## A look at crystals that contain bismuth through their minimum direct gaps

Using Quantum ESPRESSO and the AM05 method, we computed the minimum direct gaps for 13 crystals that contain bismuth, and the table gathers them in one place. The atomic positions and cell shapes come from an earlier relaxation with PBEsol, a different method from the one used for the values themselves. Unlike the other columns, the mean atomic mass requires no calculation of the crystal. The formula alone fixes it.

\begin{tabular}{lrrr}
\hline
crystal & structure & minimum direct gap (eV) & mean atomic mass (u) \\
\hline
LiV2BiO7 & C2 & 2.5 & 39.1 \\
Li2BiSbO6 & R3 & 1.9 & 44.1 \\
Sr2NbBiO6 & Pmm2 & 2.1 & 57.3 \\
CaScPbBiO6 & F-43m & 2.2 & 59.7 \\
LiPb2BiO6 & R3 & 1.2 & 72.6 \\
Ba2TaBiO6 & Fm-3m & 2.5 & 76.1 \\
Ba2TaBiO6 & R-3 & 2.5 & 76.1 \\
ScBi3O6 & P3m1 & 1.7 & 76.8 \\
ZrPbBi2O6 & I-42m & 0.4 & 81.2 \\
AgBiO2 & C2/m & 1.9 & 87.2 \\
Bi4PClO4 & C2/m & 0.3 & 96.6 \\
Bi4PBrO4 & C2/m & 0.3 & 101.1 \\
Bi4PIO4 & C2/m & 0.3 & 105.8 \\
\hline
\end{tabular}

If we separate the 3 crystals that contain phosphorus from the rest, the mean minimum direct gap comes to 0.3 eV for that group and 1.9 eV for the others. The mean atomic mass and the minimum direct gap are broadly linked in an inverse way, in that crystals with a higher mean atomic mass mostly show a smaller minimum direct gap. Compare Ba2TaBiO6 (Fm-3m) and Li2BiSbO6: the mean atomic mass is higher for Ba2TaBiO6 (Fm-3m) (76.1 u, against 44.1 u), while the minimum direct gap is larger (2.5 eV, against 1.9 eV).